This table covers 10 films that contain titanium. For each of them it gives the ionisation energy and surface energy. The values come from r2SCAN calculations run in the unnamed plane-wave code.

| crystal | crystal structure | film | ionisation energy (eV) | surface energy (J/m²) |
|---|---|---|---|---|
| Sr2ZrTiO6(100) | I4/m | 5.6 Å | 5.65 | 1.08 |
| TiRuO4(010) | Cmmm | 6.6 Å | 5.74 | 0.63 |
| ZrTiO4(110) | C2/m | 7.4 Å | 7.39 | 0.79 |
| KLaTiO4(100) | P4/nmm | 5.7 Å | 4.42 | 1.02 |
| HfTiO4(010) | P2/c | 11.2 Å | 8.06 | 1.07 |
| TiWO5(100) | Pmn2_1 | 7.6 Å | 7.32 | 0.57 |
| TiO2(001) | rutile | 11.7 Å | 6.41 | 1.41 |
| SrCaTi2O6(100) | I-42m | 5.4 Å | 5.80 | 1.00 |
| TiNiO3(10-11) | R-3 | 8.4 Å | 6.14 | 1.47 |
| SrTiO3(100) | I4/mcm | 5.6 Å | 5.67 | 1.07 |

The ionisation energies and the surface energies of these crystals appear unrelated.